Calculations with r2SCAN in the unnamed code provided the electronic permittivity and band gap of the 8 crystals that contain silicon in the table. All crystal structures were relaxed beforehand with PBEsol. Mean atomic masses were computed from the formula of each crystal and are not results of the calculations.

```
crystal     structure  electronic relative permittivity  mean atomic mass (u)  band gap (eV)
SiGe4SnN8         R3m                              6.27                  39.2          2.034
Si2Ge3SnN8         Pm                              4.81                  36.1          2.690
Si2SnC3          Imm2                              7.48                  35.2          1.402
Zr3Si3N8           Pm                              5.59                  33.6          2.329
SiC              P3m1                              6.61                  20.0          2.372
Si3N4          P6_3/m                              4.02                  20.0          4.979
Si3N4           Fd-3m                              4.91                  20.0          4.009
Si3N4            P31c                              4.03                  20.0          5.308
```

For most pairs of crystals in the table, the one with the larger band gap has the lower electronic permittivity. Although the band gap of SiC (2.372 eV) is larger than that of SiGe4SnN8 (2.034 eV), the electronic permittivity of SiC (6.61) is higher than that of SiGe4SnN8 (6.27). Grouping the table by whether the crystals contain tin gives a mean electronic permittivity of 6.19 for those 3 crystals and 5.03 for the others.